**Calculated mean nearest-neighbour distance and density for crystals that contain oxygen**

This table gathers calculated mean nearest-neighbour distance and density for 10 crystals that contain oxygen. The calculations were done in LAMMPS 22 Jul 2025 with rigid-ion Morse. The column with the mean atomic mass needs no calculation, since the formula fixes it.

| crystal | mean atomic mass (u) | mean nearest-neighbour distance (Å) | density (g/cm³) |
|---|---|---|---|
| SiO2 (fluorite) | 20.0 | 1.998 | 4.1 |
| SrMgO2 (Cmcm) | 36.0 | 2.129 | 4.2 |
| Mg3ZnO4 (P2_1/m) | 25.3 | 2.104 | 4.5 |
| TiFe2O5 (Cmcm) | 29.9 | 1.873 | 4.5 |
| Sr2ZrO4 (I4/mmm) | 47.2 | 2.191 | 4.9 |
| CaSnO3 (I4/mcm) | 41.4 | 2.117 | 5.5 |
| Ba4CaZr5O15 (Cmmm) | 51.4 | 2.258 | 5.8 |
| Gd2O3 (P6/mmm) | 72.5 | 2.333 | 6.1 |
| SiGe3Sn4O16 (Pmm2) | 40.7 | 1.897 | 6.4 |
| Gd2O3 (Ia-3) | 72.5 | 2.276 | 7.6 |

As a rule of thumb for this table, the mean atomic mass is higher in crystals whose mean nearest-neighbour distance is larger. Not every pair fits. SiO2 has a mean nearest-neighbour distance of 1.998 Å and TiFe2O5 one of 1.873 Å, so the mean nearest-neighbour distance of SiO2 is larger, but the mean atomic mass of SiO2 is lower: 20.0 u, compared with 29.9 u for TiFe2O5. Ba4CaZr5O15 and Gd2O3 (Ia-3) have nearly the same mean nearest-neighbour distance (2.258 Å and 2.276 Å) but clearly different mean atomic masses: 51.4 u and 72.5 u. Of the crystals in the table, Gd2O3 (P6/mmm) has the largest mean nearest-neighbour distance, at 2.333 Å, and TiFe2O5 has the smallest mean nearest-neighbour distance, at 1.873 Å.